## Crystals of space group R-3c: Poisson's ratio, minimum optical phonon frequency and elastic constant C13

This table reports calculated Poisson's ratio, minimum optical phonon frequency and elastic constant C13 for 9 crystals of space group R-3c. The calculations were made with PBE in VASP.

| crystal | Poisson's ratio | min. optical phonon at Γ (cm⁻¹) | C13 (GPa) |
|---|---|---|---|
| AlBO3 | 0.2274 | 304.6 | 82.6 |
| Al2O3 | 0.2383 | 286.7 | 107.4 |
| GaBO3 | 0.2716 | 205.6 | 92.8 |
| Y2O3 | 0.3011 | 143.5 | 86.9 |
| In2O3 | 0.3250 | 117.1 | 99.4 |
| Sr3CaPtO6 | 0.2699 | 104.7 | 60.3 |
| LaAlO3 | 0.3439 | 27.1 | 85.2 |
| LaGaO3 | 0.2973 | 24.4 | 90.5 |
| AlInO3 | 0.3244 | −137.9 | 83.6 |

The table shows a general trend of lower Poisson's ratios in crystals with higher minimum optical phonon frequencies. Compared with LaGaO3, In2O3 has a higher minimum optical phonon frequency, 117.1 cm⁻¹ against 24.4 cm⁻¹. Its Poisson's ratio, however, is higher: 0.3250 for In2O3 and 0.2973 for LaGaO3. Of the crystals in the table, AlBO3 has the highest minimum optical phonon frequency (304.6 cm⁻¹) and AlInO3 the lowest (−137.9 cm⁻¹). Negative entries in this table of phonon frequencies denote imaginary frequencies, and they show that the structure is not stable as given.